Here we have 12 crystals of space group Cm that contain selenium. Their band gap and formation energy were computed with PBEsol, using VASP 6.6.1.

```
crystal        band gap (eV)  formation energy (eV/atom)
NbVWSe8                 0.00                      -0.171
MnIn2AgSeS3             0.00                      -0.380
Zn3Hg5Se4S4             0.00                      -0.351
BiSbTe2Se2              0.30                      -0.160
Mg3Hg3Se2S4             0.40                      -0.699
Pb6Te3Se2S              0.41                      -0.446
CdPbSe2                 0.44                      -0.499
Zn2CdTe2Se              0.69                      -0.453
Mg5HgTe3Se2S            1.28                      -0.884
Ba4Y2ScInSe10           1.35                      -1.793
Mg5TeSeS3               1.84                      -1.259
MgZn3SeS3               1.90                      -0.901
```

Averaged over the 4 crystals that contain magnesium, the band gap is 1.35 eV, compared with 0.40 eV for the rest. As a rule, crystals with a higher formation energy here have a smaller band gap, though not every pair follows it.

The tendency does not hold for BiSbTe2Se2 compared with MnIn2AgSeS3. Although the formation energy of BiSbTe2Se2 is higher, at -0.160 eV/atom against -0.380 eV/atom, its band gap of 0.30 eV is larger than the 0.00 eV of MnIn2AgSeS3. A further counterexample: Zn2CdTe2Se has a higher formation energy than Mg3Hg3Se2S4, -0.453 eV/atom compared with -0.699 eV/atom, and still its band gap (0.69 eV) is larger than that of Mg3Hg3Se2S4 (0.40 eV).